# The band gap, formation energy and mean nearest-neighbour distance of crystals of space group P312

In this table you will find 16 crystals of space group P312. I computed their band gap, formation energy and mean nearest-neighbour distance with r2SCAN, running the unnamed code. The mean atomic mass in the table is not a result of the calculations. It follows directly from the formula.

```
crystal    band gap (eV)  formation energy (eV/atom)  mean atomic mass (u)  mean nearest-neighbour distance (Å)
TiAl10W             0.00                      -0.195                 41.79                                 2.76
Al10WMo             0.00                      -0.226                 45.80                                 2.74
CrAl10W             0.00                      -0.125                 42.14                                 2.70
KMnCuCl6            0.00                      -1.297                 41.14                                 2.49
KMnAgCl6            0.58                      -1.281                 46.07                                 2.43
HfMoN2              0.00                      -1.028                 75.61                                 2.22
ZrHfMo4N6           0.00                      -0.843                 61.46                                 2.20
Ta6CN2              0.00                      -0.940                125.08                                 2.16
TiMoN2              0.00                      -1.124                 42.96                                 2.14
VMoN2               0.00                      -0.856                 43.73                                 2.09
SrMoTeO6            1.16                      -2.008                 45.24                                 2.03
SrPtTeO6            2.72                      -1.574                 56.25                                 2.02
SrMnTeO6            2.30                      -2.052                 40.68                                 1.98
SrMnWO6             2.48                      -2.552                 46.93                                 1.97
CdCu2SnO4           0.00                      -1.141                 52.78                                 1.91
SrMnSeO6            1.73                      -1.829                 35.28                                 1.89
```

As a rough rule, the higher the formation energy, the larger the mean nearest-neighbour distance, with some exceptions. Not every pair fits. For VMoN2 and KMnCuCl6 the formation energy is -0.856 eV/atom and -1.297 eV/atom, the mean nearest-neighbour distance 2.09 Å and 2.49 Å, so VMoN2 has the smaller mean nearest-neighbour distance in spite of its higher formation energy. Another exception I want to point out is CdCu2SnO4 against SrMoTeO6: CdCu2SnO4 has the higher formation energy (-1.141 eV/atom versus -2.008 eV/atom), but its mean nearest-neighbour distance of 1.91 Å is smaller than the 2.03 Å of SrMoTeO6. At one end of the range in mean nearest-neighbour distance stands TiAl10W with 2.76 Å, at the other SrMnSeO6 with 1.89 Å.